# Worked example: density of states near the Fermi level, minimum optical phonon frequency and transverse speed of sound of crystals with the antifluorite structure

We begin with a table of 7 crystals with the antifluorite structure, giving the density of states near the Fermi level, minimum optical phonon frequency and transverse speed of sound of each as calculated with HSE06 in the unnamed program.

```
crystal  DOS within 0.2 eV of the Fermi level (states/eV per atom)  min. optical phonon at Γ (cm⁻¹)  transverse speed of sound (km/s)
Zn2Ge                                                          0.2                           131.73                             2.062
Cd2Si                                                          0.2                           104.49                             1.956
Zn2Si                                                          0.2                           137.68                             2.575
Zn2Sn                                                          0.2                           110.30                             1.207
In2Pd                                                          0.3                           127.02                             1.773
In2Rh                                                          0.4                           143.30                             1.909
Al2Co                                                          0.5                           271.00                             3.482
```

Crystals with a higher minimum optical phonon frequency tend, on the whole, to have a higher density of states near the Fermi level as well. Compare Zn2Si with In2Pd. The minimum optical phonon frequency of Zn2Si is higher (137.68 cm⁻¹ against 127.02 cm⁻¹), while its density of states near the Fermi level is lower (0.2 states/eV per atom against 0.3 states/eV per atom).